Volume per atom and density computed for crystals of space group P3m1

I calculated the volume per atom and density of 8 crystals of space group P3m1 with PBE, using GPAW, and the values are collected in the table below. The column with the mean atomic mass is taken from the formula, not from the calculations.

```
crystal       volume per atom (Å³)  density (g/cm³)  mean atomic mass (u)
Li18Si5Ge3                    15.4            2.010                    19
Al3In3P2N4                    16.3            4.606                    45
YScO3                         12.5            4.829                    36
Al7Co2Ni2Cu4                  14.2            5.284                    45
Si2Pb                         26.9            5.410                    88
B3SbAs2                       15.4            5.471                    51
GeSn3C2                       20.3            6.171                    75
CoCu2AuSn4                    19.6            9.084                   107
```

Of all the crystals here, Si2Pb has the largest volume per atom, 26.9 Å³, and YScO3 the smallest volume per atom, 12.5 Å³. As far as I can see, mean atomic mass and volume per atom tend to rise together here. One case that goes against this is Al7Co2Ni2Cu4 and Li18Si5Ge3: Al7Co2Ni2Cu4 has the higher mean atomic mass of the two (45 u against 19 u), yet its volume per atom of 14.2 Å³ is smaller than the 15.4 Å³ of Li18Si5Ge3.